**Table of distance to the site's neighbours and change in volume per atom for point defects in crystals that contain silicon**

Below are 8 point defects in crystals that contain silicon. For each, the distance to the site's neighbours and change in volume per atom were calculated with PBE, using GPAW 26.7.0.

| crystal | crystal structure | defect | mean distance to neighbours (Å) | change in volume (%) |
|---|---|---|---|---|
| Si4GeC3 | I-42m | B-doped, cell of 32 atoms | 2.023 | 1.03 |
| Si5Ge6Sn | P3m1 | 4.17% C | 2.066 | -2.85 |
| Si4Ge3Sn | R3m | Ga-doped, cell of 32 atoms | 2.443 | -1.51 |
| Ca3LaSi8 | P-4m2 | 12.5% Al | 2.449 | 0.76 |
| Si3Ge11 | R3m | Al-doped, cell of 42 atoms | 2.489 | 0.53 |
| Cr3Si | Pm-3n | 12.5% Ga | 2.558 | 0.67 |
| HfTaSi | Fmmm | 25% Nb | 3.100 | 0.22 |
| BaCaSi4 | P2/m | Rb-doped, cell of 24 atoms | 3.281 | 0.89 |

Among these crystals, the change in volume per atom of B-doped Si4GeC3 is largest, namely 1.03 %. That of Si5Ge6Sn with 4.17% C is smallest, namely -2.85 %. The table gives no sign of a clear link between the change in volume per atom and the distance to the site's neighbours.